## Films that contain silicon and their band gap and ionisation energy

For 11 films that contain silicon, the band gap and ionisation energy were obtained from LAK calculations carried out with VASP, and the results are collected in the following table. The underlying structures are those obtained from an earlier relaxation with r2SCAN.

```
crystal,crystal structure,film,band gap (eV),ionisation energy (eV)
SiO2(0001),P3_221,5.5 Å,4.25,8.621
SiGeO4(010),Pc,21.2 Å,3.48,8.351
SnSiO4(100),P-42_1m,6.8 Å,2.89,8.066
BeSiAs2(110),I-42d,3.8 Å,1.63,5.877
MgSiN2(010),Pna2_1,16.2 Å,3.60,5.712
Si5Ge(100),Imm2,"3.9 Å, H-capped",2.64,5.315
Si2GeC(110),I-42d,3.5 Å,0.94,5.097
Si3Sn(100),C2/m,"9.9 Å, H-capped",1.53,4.905
BSi2As(110),I-42d,3.6 Å,0.45,4.905
Si2Ge3Sn(010),Imm2,"18.2 Å, H-capped",0.98,4.275
SrGaSiH(11-20),P3m1,8.3 Å,0.78,4.079
```

The ionisation energy ranges from 4.079 eV for SrGaSiH(11-20) to 8.621 eV for SiO2(0001). A higher ionisation energy is usually accompanied by a larger band gap in this table. Not every crystal fits. SnSiO4(100) has a higher ionisation energy than MgSiN2(010) (8.066 eV against 5.712 eV), but a smaller band gap (2.89 eV against 3.60 eV). Those 3 crystals in the table that contain oxygen average 8.346 eV in ionisation energy, while the others average 5.021 eV.